Table of lattice parameter c and volume per atom for crystals of space group P6_222 that contain boron

We list 12 crystals of space group P6_222 that contain boron in the table below. Each row shows the lattice parameter c and volume per atom of one crystal. These values were computed with PBE in VASP.

| crystal | c (Å) | volume per atom (Å³) |
|---|---|---|
| YNi2B | 7.240 | 13.5 |
| LuCo2B | 6.874 | 12.7 |
| LuNi2B | 7.188 | 13.0 |
| LaPt2B | 8.015 | 17.9 |
| LaZn2B | 8.888 | 19.0 |
| MgMnB | 9.212 | 12.0 |
| LaAl2B | 8.260 | 18.8 |
| LaNi2B | 6.735 | 14.6 |
| LaCo2B | 6.298 | 14.2 |
| MgNiB | 9.244 | 11.3 |
| YFe2B | 6.808 | 13.8 |
| TmCr2B | 6.638 | 14.4 |

Knowing the volume per atom of a crystal here says little about its lattice parameter c. The largest lattice parameter c belongs to MgNiB. The smallest lattice parameter c belongs to LaCo2B.